We calculated the change in volume per atom and distance to the site's neighbours for 16 iron-doped crystals, using PET-OMat-S in UPET, and collected the results in the table that follows.

```
crystal    crystal structure                      defect  change in volume (%)  mean distance to neighbours (Å)
Si3GeO8                 Immm  Fe-doped, cell of 36 atoms                   2.4                             1.94
HfTi2VO8                  Pm  Fe-doped, cell of 24 atoms                  −0.4                             1.99
RuB2                    Pmmn  Fe-doped, cell of 24 atoms                  −1.9                             2.13
Co2NiS4               spinel  Fe-doped, cell of 28 atoms                   0.2                             2.14
OsB2                    Pmmn  Fe-doped, cell of 24 atoms                  −2.1                             2.15
LiO                 P6_3/mmc  Fe-doped, cell of 72 atoms                   0.7                             2.15
NiO                     R-3m  Fe-doped, cell of 28 atoms                   1.0                             2.17
LiTaO3                   R3c  Fe-doped, cell of 40 atoms                   0.7                             2.18
SnS2                I4_1/amd  Fe-doped, cell of 24 atoms                  −2.2                             2.31
GaIn2SbP2               P3m1  Fe-doped, cell of 24 atoms                  −1.8                             2.40
HfCo2            cubic Laves  Fe-doped, cell of 24 atoms                   0.4                             2.41
Al3NiPt                 P3m1  Fe-doped, cell of 30 atoms                  −1.2                             2.57
Cs2MnTe2                C2/c  Fe-doped, cell of 30 atoms                  −0.5                             2.71
MgAuPd6               P4/mmm  Fe-doped, cell of 32 atoms                  −0.3                             2.79
Au                       fcc  Fe-doped, cell of 27 atoms                  −0.9                             2.89
Au5Sn                    R32  Fe-doped, cell of 24 atoms                  −1.1                             2.92
```

Sorting by change in volume per atom leaves the distances to the site's neighbours scattered, so for this set there is no clear link between them. Fe-doped Au5Sn comes out with the largest distance to the site's neighbours in the table, 2.92 Å, while Fe-doped Si3GeO8 has the smallest, 1.94 Å.